For 8 crystals of four elements we calculated the band gaps with HSE06 in VASP, and the results are in the table below. The structures used here come from an earlier relaxation with PBE. The mean atomic mass is not a calculated result. It follows directly from the formula.

```
crystal      structure  mean atomic mass (u)  band gap (eV)
ScNbSi2O8        I-4m2                  26.8          4.383
Sc2AlInN4           Cm                  36.0          2.478
SiGe7Sn2C10         C2                  44.7          2.195
Hf2TiSiO8         Cmm2                  46.7          3.666
Be3HgSeS3         P3m1                  50.3          2.179
InFe2BiO6           R3                  53.1          2.725
AlIn4AsP4         Imm2                  68.5          1.335
GaSnPbH           P3m1                  99.2          0.000
```

There is a rough trend that the mean atomic mass is lower where the band gap is larger. Hf2TiSiO8 and Sc2AlInN4 do not follow this. The band gap of Hf2TiSiO8 is larger (3.666 eV versus 2.478 eV), but its mean atomic mass of 46.7 u is higher than the 36.0 u of Sc2AlInN4. We see this again for InFe2BiO6 compared with SiGe7Sn2C10: the band gap is 2.725 eV for InFe2BiO6 and 2.195 eV for SiGe7Sn2C10, so InFe2BiO6 has the larger band gap, but the mean atomic mass of InFe2BiO6 is higher at 53.1 u versus 44.7 u.